### Crystals with the antifluorite structure: minimum direct gaps

Using PBE0@PBE in GPAW 26.7.0, minimum direct gaps were calculated for 6 crystals with the antifluorite structure, and the table gives the results. All structures come from an earlier relaxation with PBE, a different method. The column of mean atomic mass follows from the formula alone.

| crystal | mean atomic mass (u) | minimum direct gap (eV) |
|---|---|---|
| Rb2Se | 83.30 | 3.6 |
| K2Te | 68.60 | 3.6 |
| Li2Te | 47.16 | 4.6 |
| Na2S | 26.01 | 4.1 |
| Li2S | 15.31 | 6.0 |
| Li2O | 9.96 | 7.6 |

The minimum direct gap and the mean atomic mass tend to move in opposite directions: a crystal whose minimum direct gap is larger usually has a lower mean atomic mass. Against the trend, the mean atomic mass of Li2Te (47.16 u) is higher than that of Na2S (26.01 u), even though the minimum direct gap of Li2Te is larger, 4.6 eV against 4.1 eV. On average, the minimum direct gap is 6.1 eV for the 3 crystals that contain lithium and 3.8 eV for the others.